## Crystals of three elements: bulk modulus, elastic constant C13 and Poisson's ratio

This entry holds the bulk modulus, elastic constant C13 and Poisson's ratio of 13 crystals of three elements, as calculated with r2SCAN in the unnamed plane-wave code. The mean atomic mass needs no calculation, since it follows from the formula of each crystal.

```
crystal,structure,bulk modulus (GPa),mean atomic mass (u),C13 (GPa),Poisson's ratio
MgTiN2,P3m1,192.14,25.05,75.9,0.3985
LiNbO3,R3c,116.75,29.57,68.9,0.2595
MgZrN2,P3m1,176.54,35.89,73.9,0.3157
SrNiCl6,R-3m,17.76,44.88,21.3,0.2806
TiMoC,I-4m2,205.04,51.94,127.9,0.2884
Nb4CN3,P4/mmm,318.82,53.21,135.5,0.2841
Ti2Pb2O5,P4/mmm,112.61,65.57,64.7,0.2928
HfCdO3,R3c,187.30,67.78,130.5,0.3127
Ni2CuSn3,R-3c,114.88,89.51,84.9,0.3143
WSiGe,P4/nmm,207.95,94.85,93.3,0.1651
ZnGeSb2,I-42d,52.87,95.38,38.0,0.2481
ZrWC,P3m1,231.94,95.69,132.9,0.3024
Nb5WMo4,P4/mmm,228.46,103.22,143.4,0.3456
```

On the whole, the elastic constant C13 rises with the bulk modulus: where the bulk modulus is higher, the elastic constant C13 is mostly higher too. MgZrN2 and Ni2CuSn3 go against this tendency. MgZrN2 has the higher bulk modulus (176.54 GPa against 114.88 GPa), yet its elastic constant C13 is lower (73.9 GPa against 84.9 GPa). For the 3 entries that contain carbon, the mean bulk modulus is 251.93 GPa. The remaining entries give 140.73 GPa.